14 crystals of space group P6_3mc, maximum zone-centre phonon frequency without LO shift, mean nearest-neighbour distance and minimum optical phonon frequency. All values calculated with PET-OMAD-S in UPET.

```
crystal,"max. phonon at Γ, no LO shift (cm⁻¹)",mean nearest-neighbour distance (Å),min. optical phonon at Γ (cm⁻¹)
KSnBi,145.5,3.180,27
NaSnAs,217.7,2.807,32
NaHgP,236.7,2.617,23
LiCuSb,292.7,2.615,65
NaSnP,313.0,2.713,35
ZnHgS2,327.3,2.374,26
Li6ZnS4,456.9,2.356,80
SiGe,477.6,2.392,50
NaSnN,532.8,2.296,44
Mg2Pt3O8,651.2,2.001,63
Mg2Pd3O8,661.6,1.982,76
WC,683.7,2.009,-32
Mg2Ni3O8,722.4,1.878,88
NbInC2,804.7,2.053,56
```

The largest mean nearest-neighbour distance belongs to KSnBi, at 3.180 Å. The smallest belongs to Mg2Ni3O8, at 1.878 Å. In most cases, the larger the mean nearest-neighbour distance, the lower the maximum zone-centre phonon frequency without LO shift. Compare NbInC2 and Mg2Pd3O8: mean nearest-neighbour distance 2.053 Å against 1.982 Å, maximum zone-centre phonon frequency without LO shift 804.7 cm⁻¹ against 661.6 cm⁻¹. Here the larger mean nearest-neighbour distance comes with a maximum zone-centre phonon frequency without LO shift that is higher. Mean nearest-neighbour distance increases at every step down the group in the series NaSnN 2.296 Å, NaSnP 2.713 Å, NaSnAs 2.807 Å. Phonon frequencies are listed with imaginary values shown as negative numbers. Any negative value therefore indicates that the structure is unstable in this form.